**Densities of states near the Fermi level for crystals of space group I-42m**

The table holds calculated densities of states near the Fermi level. It covers 6 crystals of space group I-42m. The method is r2SCAN, and the program is the unnamed code. Geometries were taken from a PBEsol relaxation done beforehand. Mean atomic masses were not calculated by the method. They are taken from the formula.

| crystal | DOS within 0.2 eV of the Fermi level (states/eV per atom) | mean atomic mass (u) |
|---|---|---|
| MnCu2SnS4 | 0.06 | 53.62 |
| SrCaRu2O6 | 0.27 | 42.58 |
| Al3GaSe4 | 0.08 | 58.32 |
| FeCu2SnSe4 | 0.14 | 77.19 |
| SrCaTa2O6 | 0.26 | 58.56 |
| SrRu2PbO6 | 0.27 | 59.30 |

Al3GaSe4 and SrCaTa2O6 share almost the same mean atomic mass: 58.32 u against 58.56 u. Their density of states near the Fermi level differs clearly: 0.08 states/eV per atom against 0.26 states/eV per atom. The density of states near the Fermi level does not follow the mean atomic mass in any clear way here. For the 3 crystals that contain oxygen, the density of states near the Fermi level averages 0.27 states/eV per atom. For all others it averages 0.09 states/eV per atom.